The following table holds calculated values of the minimum direct gaps for 9 crystals that contain bismuth. The calculations were done with r2SCAN+D4 in VASP 6.6.1. Before these calculations, the structures were relaxed with r2SCAN+D3(BJ). Unlike the other columns, the mean atomic mass follows from the formula and not from the calculations.

| crystal | structure | minimum direct gap (eV) | mean atomic mass (u) |
|---|---|---|---|
| BiBrO | Pnma | 3.30 | 101.6 |
| BiTeBr | Pnma | 1.49 | 138.8 |
| Bi2SeO5 | Aem2 | 3.29 | 72.1 |
| BiSeBr | Pnma | 1.99 | 122.6 |
| BiSbTe3 | P2/m | 0.47 | 142.7 |
| Bi2TeSe2 | R-3m | 1.00 | 140.7 |
| Bi4Te3O3 | R3m | 1.00 | 126.7 |
| BiSbTe3 | R3m | 0.49 | 142.7 |
| BiSbTe3 | P2_1/m | 0.50 | 142.7 |

The minimum direct gap and the mean atomic mass broadly run in opposite directions: the crystals with a larger minimum direct gap mostly have a lower mean atomic mass. Against this tendency, BiBrO has a larger minimum direct gap than Bi2SeO5 (3.30 eV against 3.29 eV) and still a higher mean atomic mass (101.6 u against 72.1 u). A mean minimum direct gap of 0.82 eV is found for the 6 crystals that contain tellurium, compared with 2.86 eV for the rest. The minimum direct gap ranges from 0.47 eV for BiSbTe3 (P2/m) to 3.30 eV for BiBrO.